## Maximum shift of a host atom, density of states near the Fermi level and outward shift of the neighbours for a set of point defects in crystals that contain nickel

The table lists the maximum shift of a host atom, density of states near the Fermi level and outward shift of the neighbours of 7 point defects in crystals that contain nickel, calculated with PBEsol in VASP 6.6.1.

```
crystal,crystal structure,defect,max. shift of a host atom (Å),DOS within 0.4 eV of the Fermi level (states/eV per atom),mean outward shift of neighbours (Å)
NiS,NiAs type,"S vacancy, cell of 35 atoms",0.20,0.746,0.107
CoNi2Si6,Immm,"Ni vacancy, cell of 35 atoms",0.13,0.218,-0.111
Al3Ni,Pmmm,"Ni-on-Al antisite (next to 10 Al and 2 Ni), cell of 32 atoms",0.11,0.384,-0.064
Co3NiSi4,R3,"Ni vacancy, cell of 31 atoms",0.10,0.347,-0.043
CoNiPt,I4mm,"Pt-on-Ni antisite, cell of 27 atoms",0.09,1.156,0.038
CoNiSi4,R-3m,"Ni-on-Si antisite (10-fold site), cell of 24 atoms",0.06,0.349,-0.007
Al4NiCuW2,P4/mmm,"Ni-on-Cu antisite, cell of 32 atoms",0.02,0.756,-0.006
```

Of the crystals in the table, the Pt-on-Ni antisite in CoNiPt has the highest density of states near the Fermi level at 1.156 states/eV per atom, and the Ni vacancy in CoNi2Si6 has the lowest, at 0.218 states/eV per atom. On the whole, the density of states near the Fermi level and the outward shift of the neighbours rise together: where the density of states near the Fermi level is higher, the outward shift of the neighbours is mostly larger too. One counterexample is the Ni-on-Al antisite in Al3Ni, whose density of states near the Fermi level of 0.384 states/eV per atom is higher than that of the Ni vacancy in Co3NiSi4 (0.347 states/eV per atom), although its outward shift of the neighbours, −0.064 Å, is smaller than the −0.043 Å of the Ni vacancy in Co3NiSi4.